**Table of density, volume per atom and minimum optical phonon frequency for crystals that contain silicon**

For 10 crystals that contain silicon, the density, volume per atom and minimum optical phonon frequency were computed with PET-MAD-S 1.6, using UPET 0.3.1. The results are given in the table. No calculation was needed for the mean atomic mass, since it follows from the formula.

\begin{tabular}{lrrrr}
\hline
crystal & density (g/cm³) & volume per atom (Å³) & min. optical phonon at Γ (cm⁻¹) & mean atomic mass (u) \\
\hline
Zr5SiN8 (I-4) & 5.338 & 13.2 & -56.05 & 42.59 \\
Pt4Si3Ge (Pm) & 12.574 & 15.5 & -26.46 & 117.15 \\
Si3Pb3Sb8 (Pm) & 6.085 & 32.7 & -25.89 & 120.00 \\
ZrHfTaSi (Pm) & 10.369 & 19.2 & 49.27 & 119.69 \\
ZrTa3Si2 (Pmc2\_1) & 11.420 & 16.7 & 98.34 & 115.04 \\
Hf3Ti5Si8 (Pm) & 6.625 & 15.7 & 106.86 & 62.47 \\
HfWSi (P3m1) & 12.185 & 17.7 & 110.27 & 130.14 \\
ZrVSiGe (Pm) & 6.309 & 16.0 & 118.25 & 60.72 \\
Ta2Si3Ge (Amm2) & 9.765 & 14.7 & 126.90 & 86.46 \\
BaSi2 (CdI2 type) & 4.223 & 25.4 & 136.14 & 64.50 \\
\hline
\end{tabular}

Sorting the table by volume per atom does not bring the minimum optical phonon frequency into any recognizable order. Pt4Si3Ge and Hf3Ti5Si8 have nearly the same volume per atom (15.5 Å³ and 15.7 Å³) but clearly different minimum optical phonon frequencies: -26.46 cm⁻¹ and 106.86 cm⁻¹. A word on the phonon frequencies listed here: by convention a negative value stands for an imaginary frequency, and any such value shows that the structure is unstable in this form.